## Table of crystals of space group I4mm that contain nitrogen with density of states near the Fermi level and lattice parameter a

This table covers 12 crystals of space group I4mm that contain nitrogen. It shows the density of states near the Fermi level and lattice parameter a of each. The values were computed with PBEsol, using VASP 6.6.1.

\begin{tabular}{lrr}
\hline
crystal & DOS within 0.2 eV of the Fermi level (states/eV per atom) & a (Å) \\
\hline
Hf2VCN2 & 0.54 & 3.13 \\
ZrTi2N2O & 0.52 & 3.09 \\
HfTiVN3 & 0.51 & 3.03 \\
Ti2VMo2N5 & 0.49 & 2.97 \\
Ti2VCN2 & 0.45 & 2.96 \\
Ti2VC2N & 0.43 & 2.97 \\
ZrTiNbN3 & 0.42 & 3.11 \\
ZrAlMoN3 & 0.42 & 3.05 \\
ZrTi3NbN5 & 0.37 & 3.06 \\
Hf2NbCN2 & 0.29 & 3.17 \\
Zr2HfCN2 & 0.25 & 3.23 \\
HfCrAlN3 & 0.17 & 3.02 \\
\hline
\end{tabular}

Of all crystals here, Hf2VCN2 has the highest density of states near the Fermi level. Its value is 0.54 states/eV per atom. The lowest density of states near the Fermi level is that of HfCrAlN3, at 0.17 states/eV per atom. No clear link between the lattice parameter a and the density of states near the Fermi level appears in this table. The mean density of states near the Fermi level is 0.48 states/eV per atom for the 5 crystals that contain vanadium. It is 0.35 states/eV per atom for the others. HfTiVN3 has a lattice parameter a of 3.03 Å, and HfCrAlN3 one of 3.02 Å. These are nearly equal. The density of states near the Fermi level is 0.51 states/eV per atom for HfTiVN3 but 0.17 states/eV per atom for HfCrAlN3.